# Single layers: ionisation energy and band gap

Listed below are the ionisation energy and band gap of 12 single layers. The numbers come from calculations with RPBE as the method and VASP 6.6.1 as the code. Before these calculations, the crystal structures had been relaxed with PBEsol.

| crystal | ionisation energy (eV) | band gap (eV) |
|---|---|---|
| NiRuCl6 | 6.2 | 0.43 |
| BiClO | 7.2 | 2.87 |
| BiSbS3 | 5.8 | 0.84 |
| YClO | 7.2 | 5.23 |
| ZrSe2 | 5.4 | 0.42 |
| AlFeP2S6 | 4.3 | 0.31 |
| TiRuCl6 | 5.8 | 0.89 |
| GaBiS3 | 6.0 | 1.45 |
| BiSbTe3 | 5.0 | 0.89 |
| YBiCl2O2 | 6.8 | 3.92 |
| ScSbTe3 | 5.1 | 0.40 |
| VS2 | 5.8 | 0.00 |

The band gap and the ionisation energy move mostly in the same direction: a larger band gap usually goes with a higher ionisation energy. The tendency does not hold for BiSbTe3 compared with VS2. With 0.89 eV its band gap is larger than the 0.00 eV of VS2, while its ionisation energy of 5.0 eV is lower than 5.8 eV. Of all crystals in the table, YClO has the largest band gap, at 5.23 eV, and VS2 the smallest, at 0.00 eV.